Gap between filled and empty levels and defect formation energy for a set of point defects in crystals that contain chlorine

For 10 point defects in crystals that contain chlorine, we calculated the gap between filled and empty levels and defect formation energy with PBEsol, using VASP, and collect the results in the following table.

```
crystal,crystal structure,defect,gap between filled and empty levels (eV),defect formation energy (eV)
CsRbSnCl6,F-43m,"Sn vacancy, cell of 35 atoms",0.943,7.6
CsCl,CsCl type,"Cl vacancy, cell of 31 atoms",0.404,4.4
CdBiClO2,–,"Cd vacancy, sheet, cell of 19 atoms",0.832,4.0
Li6ZnCl8,Fm-3m,"Cu interstitial, cell of 31 atoms",0.000,2.7
Na2CdCl4,Pbam,"Cl interstitial, cell of 29 atoms",0.069,1.2
Cd2PCl,R3m,"Cd-on-P antisite, cell of 28 atoms",0.000,1.1
CaCl2,Pnnm,"Cl vacancy, cell of 23 atoms",0.679,0.9
Sr2H2BrCl,P4mm,"Br-on-Cl antisite, cell of 24 atoms",3.530,0.4
Bi2BrClO2,–,"Br-on-Cl antisite, sheet, cell of 24 atoms",2.645,0.2
Ba2TlPCl2,P-6m2,"Cl-on-P antisite, cell of 24 atoms",0.051,-2.9
```

The defect formation energy is highest for the Sn vacancy in CsRbSnCl6 (7.6 eV) and lowest for the Cl-on-P antisite in Ba2TlPCl2 (-2.9 eV). No clear trend links the defect formation energy to the gap between filled and empty levels in this table.

All defects are treated as neutral. Their energies are given for atoms exchanged with the pure elements.